The data set covers 13 crystals of two elements. For each of them the table gives the mean nearest-neighbour distance and c-axis product of resistivity and mean free path, calculated with PBEsol in VASP.

\begin{tabular}{lrr}
\hline
crystal & mean nearest-neighbour distance (Å) & c-axis product of resistivity and mean free path (×10⁻¹⁶ Ω m²) \\
\hline
MgSb2 (I4/mcm) & 2.9183 & 9.40 \\
NbMo5 (P4/mmm) & 2.7208 & 7.25 \\
Mg5Zn (P-62m) & 3.0183 & 9.60 \\
Al5Ag (P4/mmm) & 2.8218 & 10.23 \\
SrAu5 (P6/mmm) & 2.8687 & 8.60 \\
AlIn (P4/mmm) & 3.0174 & 5.05 \\
TiMo3 (R-3m) & 2.6913 & 5.10 \\
Pd2Pb3 (P-3m1) & 2.8898 & 11.66 \\
AlRe2 (I4/mmm) & 2.6258 & 13.83 \\
AgAu (P3m1) & 2.8583 & 11.69 \\
GaAg (R-3m) & 2.7899 & 10.17 \\
PdPt3 (I4/mmm) & 2.7572 & 4.83 \\
KPb (P4/mmm) & 3.4344 & 70.64 \\
\hline
\end{tabular}

The mean nearest-neighbour distance and the c-axis product of resistivity and mean free path do not follow each other in any clear way here. Of all the crystals here, KPb has the largest c-axis product of resistivity and mean free path (70.64 ×10⁻¹⁶ Ω m²) and PdPt3 the smallest c-axis product of resistivity and mean free path (4.83 ×10⁻¹⁶ Ω m²).